For 9 tin-doped crystals I calculated the distance to the site's neighbours and change in volume per atom with r2SCAN, running the calculations in VASP 6.6.1. The table lists the results.

```
crystal     crystal structure                      defect  mean distance to neighbours (Å)  change in volume (%)
Mg2Ge            antifluorite  Sn-doped, cell of 48 atoms                            2.847                   1.2
AlGa2Sb3                   Pm  Sn-doped, cell of 24 atoms                            2.845                   2.9
InP                 rock salt  Sn-doped, cell of 32 atoms                            2.719                   0.1
LiGa2Ir               Heusler  Sn-doped, cell of 32 atoms                            2.691                   1.8
FeSi                    P2_13  Sn-doped, cell of 32 atoms                            2.671                   5.7
Al5SbAs2P2               Imm2  Sn-doped, cell of 30 atoms                            2.602                   2.6
Cu3SbS4                 I-42m  Sn-doped, cell of 32 atoms                            2.429                  −0.3
Si3GeC2                  C222  Sn-doped, cell of 24 atoms                            2.409                   2.0
AlN                  wurtzite  Sn-doped, cell of 48 atoms                            2.158                   2.4
```

The change in volume per atom ranges from −0.3 % for Sn-doped Cu3SbS4 up to 5.7 % for Sn-doped FeSi. In this table I see no clear relation between the change in volume per atom and the distance to the site's neighbours.